## Calculated formation energy and band gap for crystals of space group Pm

For 11 crystals of space group Pm I calculated the formation energy and band gap with rev-vdW-DF2, using Quantum ESPRESSO 7.5, and collected the results in the table below.

```
crystal        formation energy (eV/atom)  band gap (eV)
BiSb3Se5S                         −0.2965            0.2
ReMo3Te4S4                        −0.4364            0.0
W3MoTeSe2S5                       −0.7601            0.8
Mo4Te5Se3                         −0.3723            0.6
Pt4Te6SeS                         −0.2265            0.0
Ge2Pb2TeSe3                       −0.3111            0.3
Ge4Sn4Te2Se5S                     −0.3010            0.6
W3MoSe3S5                         −0.8350            0.9
ZrPtSe3S                          −0.8861            0.1
Zr4Te5Se3                         −0.9504            0.0
W3MoTe2SeS5                       −0.6838            0.8
```

The formation energy ranges from −0.9504 eV/atom for Zr4Te5Se3 up to −0.2265 eV/atom for Pt4Te6SeS. If you compare the formation energy column with the band gap column, there is no clear pattern between them in this set.